Mean nearest-neighbour distance and density calculated for elemental crystals

For 13 elemental crystals, the mean nearest-neighbour distance and density were computed at the PBEsol level with the unnamed plane-wave code. The results are collected in the table.

```
crystal        mean nearest-neighbour distance (Å)  density (g/cm³)
As (R-3m)                                    2.532             5.97
W (Ibam)                                     2.599            19.00
Rh (I4/mmm)                                  2.642            12.35
Ta (Pm-3n)                                   2.703            16.59
W (fcc)                                      2.827            19.11
Sb (P4/mmm)                                  3.047             7.05
Sb (I4_1/amd)                                3.081             7.17
Mg (I4/mmm)                                  3.086             1.79
Bi (P4/nmm)                                  3.226            10.41
Ce (fcc)                                     3.235             9.72
In (Cmcm)                                    3.252             7.40
Sb (fcc)                                     3.333             7.73
Bi (bcc)                                     3.388            11.59
```

The density and the mean nearest-neighbour distance do not appear to be related in any clear way here. The largest mean nearest-neighbour distance in the table is found for Bi (bcc) (3.388 Å), the smallest for As (2.532 Å).